Calculated values: band gaps of crystals that contain yttrium

The following 6 crystals that contain yttrium are shown with band gaps. The calculations used PBE0+D3(BJ) and were run in the unnamed code. The structures were not relaxed with the method used here. They were relaxed with PBE first. The mean atomic mass needs no calculation. The formula alone fixes it. Not all of these crystals may be possible to make. The calculations do not show this. Some are known only on paper.

| crystal | structure | mean atomic mass (u) | band gap (eV) |
|---|---|---|---|
| Y2ScInN4 | I-4m2 | 49.20 | 2.480 |
| La3YAl4O12 | Im-3m | 40.28 | 5.438 |
| YSc2Ga3N6 | Cm | 39.34 | 2.677 |
| LaYAl2O6 | P4/mmm | 37.78 | 5.299 |
| LaY3Al4O12 | Im-3m | 35.28 | 5.208 |
| YAlO3 | cubic perovskite | 32.78 | 5.099 |

The band gap is largest for La3YAl4O12 (5.438 eV) and smallest for Y2ScInN4 (2.480 eV). Sorting these crystals by mean atomic mass gives no clear order in band gap. Of these crystals, 3 contain lanthanum. Their mean band gap is 5.315 eV, against 3.419 eV for the others.